**Computed formation energy, minimum direct gap and effective electron mass of crystals of space group F-43m that contain oxygen**

The following table collects the calculated formation energy, minimum direct gap and effective electron mass of 8 crystals of space group F-43m that contain oxygen. The calculations were carried out in Quantum ESPRESSO 7.5 at the PBEsol level.

```
crystal     formation energy (eV/atom)  minimum direct gap (eV)  electron mass (mₑ)
Li5AsO                          -0.846                     0.47                 0.1
Li5SbO                          -0.917                     0.82                 0.1
Li5PO                           -0.780                     0.74                 0.2
MgGa4CdO8                       -1.958                     2.31                 0.2
CaLiNbPbO6                      -2.022                     2.10                 0.3
CaSeO4                          -1.265                     2.70                 0.4
SrLiZrNbO6                      -2.927                     2.41                 0.5
KCaHfNbO6                       -2.971                     2.50                 0.5
```

- Crystals with a larger effective electron mass tend to have a larger minimum direct gap as well.
- Of SrLiZrNbO6 and CaSeO4, it is SrLiZrNbO6 that has the larger effective electron mass (0.5 mₑ, against 0.4 mₑ for CaSeO4). Its minimum direct gap, however, is smaller: 2.41 eV against 2.70 eV.
- In the series Li5PO 0.74 eV, Li5AsO 0.47 eV, Li5SbO 0.82 eV, a single element is replaced by the next one down its group, but the minimum direct gap does not change in one direction throughout.